Computed formation energy, density and mean nearest-neighbour distance across a set of crystals of three elements

Using VASP, the formation energy, density and mean nearest-neighbour distance of the 9 crystals of three elements collected in this table were computed with PBEsol. The mean atomic mass is not a calculated result but follows directly from the chemical formula.

```
crystal   structure  formation energy (eV/atom)  density (g/cm³)  mean atomic mass (u)  mean nearest-neighbour distance (Å)
In3AgAu2        R3m                      -0.175           10.492                   141                                2.755
Cd4PtRh      I4/mmm                      -0.194            9.934                   125                                2.733
YMgIr          Imma                      -0.465            8.654                   102                                2.738
Ni2AsI          R3m                       0.067            6.524                    80                                2.298
NiRuGe2        P2_1                      -0.332            9.553                    76                                2.424
Ge3Se2S       P-3m1                      -0.245            5.464                    68                                2.731
GaInS3          R-3                      -0.563            4.687                    56                                2.437
NaCu4S3      P4/mmm                      -0.390            4.918                    47                                2.405
NbBS4      I4_1/amd                      -0.642            3.769                    39                                2.009
```

In most cases, a larger mean nearest-neighbour distance goes together with a higher mean atomic mass. One deviation concerns GaInS3 and Ni2AsI, where the mean nearest-neighbour distance is larger for GaInS3 (2.437 Å, compared with 2.298 Å for Ni2AsI) but the mean atomic mass of GaInS3 (56 u) is lower than that of Ni2AsI (80 u).